This table holds calculated values, not measured ones: the densities of states near the Fermi level of 14 crystals of three elements, obtained with r2SCAN in VASP. Before these calculations, I relaxed the crystal structures with PBE. The mean atomic mass is given by the formula and does not depend on the calculations.

```
crystal,structure,DOS within 0.2 eV of the Fermi level (states/eV per atom),mean atomic mass (u)
HfTaW4,F-43m,0.417,182
Si3Pb4C,P3m1,0.235,116
ZrIr3B2,P6/mmm,0.358,115
NiPtRu2,P4mm,1.204,114
GePbSe4,Cmmm,0.753,99
Pd4SiGe,P-6m2,0.460,88
GeSn3C2,P3m1,0.190,75
Hf2TiN3,P-3m1,0.337,74
TaNb2C3,I4/mmm,0.288,67
ScIrSi3,I4mm,0.280,64
EuCuO2,R-3m,0.419,62
Ni2SiGe,Pmc2_1,0.256,55
Al2FeRu,P4/mmm,0.760,53
VSiGe,F222,0.555,51
```

Knowing the density of states near the Fermi level of a crystal in this table tells me little about its mean atomic mass. The density of states near the Fermi level ranges from 0.190 states/eV per atom for GeSn3C2 to 1.204 states/eV per atom for NiPtRu2.